Computed density and lattice parameter a of crystals of space group I-42m

This table holds density and lattice parameter a of 7 crystals of space group I-42m. None of it is measured. I calculated everything with PBEsol+D3(BJ) in SIESTA. I took the mean atomic mass from the formula, not from the calculations.

```
crystal     mean atomic mass (u)  density (g/cm³)  a (Å)
GaAgHg2Te4                136.15             7.17   6.34
CdAu2SnS4                  94.16             6.76   5.69
Ga3AlN4                    36.52             5.48   4.46
CdCu2SnS4                  60.81             4.98   5.50
Ga3AlAs4                   66.98             4.95   5.64
AlGa3P4                    45.01             3.74   5.43
Li2CdSnS4                  46.66             3.62   5.59
```

The lattice parameter a and the mean atomic mass tend to rise together in this table. Compare Li2CdSnS4 and CdCu2SnS4. The lattice parameter a of Li2CdSnS4 is larger (5.59 Å against 5.50 Å), but its mean atomic mass, 46.66 u, is lower than that of CdCu2SnS4, 60.81 u. The 3 crystals that contain aluminium have a mean lattice parameter a of 5.18 Å. The others average 5.78 Å. The lattice parameter a ranges from 4.46 Å for Ga3AlN4 to 6.34 Å for GaAgHg2Te4.